### Effective hole mass, density, minimum direct gap and volume per atom of crystals that contain arsenic

For 8 crystals that contain arsenic, we calculated the effective hole mass, density, minimum direct gap and volume per atom with PBEsol+D3, using GPAW 26.7.0. The results are collected in the table below.

```
crystal     structure  hole mass (mₑ)  density (g/cm³)  minimum direct gap (eV)  volume per atom (Å³)
Al3AsP2          P3m1            0.31            2.870                      2.4                21.001
Al2GaAs2P        P3m1            0.20            3.865                      1.5                21.805
AlGaAsP           R3m            0.23            3.926                      1.2                21.425
AlInAs2         P-4m2            0.13            4.863                      0.8                24.894
Ga3AlAs4         P3m1            0.13            4.912                      0.7                22.641
ZnBeSi2As4      I-42m            0.19            4.555                      0.6                19.608
Al4Sb3As         Amm2            0.19            4.198                      0.5                27.101
AlGaSbAs          R3m            0.12            4.805                      0.5                25.350
```

A mean minimum direct gap of 1.7 eV is found for the 3 crystals that contain phosphorus, compared with 0.6 eV for the rest. As a rule, though not without exceptions, the crystals with the larger minimum direct gaps also show the larger effective hole masses. An example that departs from the trend is AlInAs2. Its minimum direct gap of 0.8 eV lies above the 0.6 eV of ZnBeSi2As4, yet its effective hole mass is smaller: 0.13 mₑ against 0.19 mₑ.